### A table of volume per atom and minimum direct gap for crystals of space group Cc

In this example, CP2K and LDA were used to calculate the volume per atom and minimum direct gap for 9 crystals of space group Cc, and the results are collected in the table below. Strictly speaking, the mean atomic mass is not a result of these calculations but a value that follows from the formula.

```
crystal  volume per atom (Å³)  minimum direct gap (eV)  mean atomic mass (u)
SiSn                   25.468                      0.2                  73.4
BiSbS3                 23.529                      0.7                  85.4
Na4GeO3                14.340                      2.1                  26.6
SiGe                   20.583                      0.5                  50.4
Na4PbO3                16.156                      2.3                  43.4
Si5GeN8                10.545                      4.6                  23.2
AlIn2P3                23.071                      1.4                  58.3
Na4SnO3                15.756                      2.0                  32.3
Si5GeP8                19.704                      0.5                  32.9
```

Next, compare mean atomic mass and volume per atom. In this table, a higher mean atomic mass usually goes along with a larger volume per atom. Looking closely, BiSbS3 and SiSn do not fit the pattern. The mean atomic mass is 85.4 u for BiSbS3 and 73.4 u for SiSn, while the volume per atom is 23.529 Å³ for BiSbS3 and 25.468 Å³ for SiSn, so the volume per atom of BiSbS3 is smaller.

A quick scan shows that the volume per atom ranges from 10.545 Å³ for Si5GeN8 up to 25.468 Å³ for SiSn. Of the crystals listed, 3 contain oxygen. Their mean volume per atom is 15.417 Å³, while the others have a mean of 20.483 Å³. A clear trend appears in Na4GeO3 14.340 Å³, Na4SnO3 15.756 Å³, Na4PbO3 16.156 Å³. Going down the group for the one element that changes, the volume per atom goes up at every step.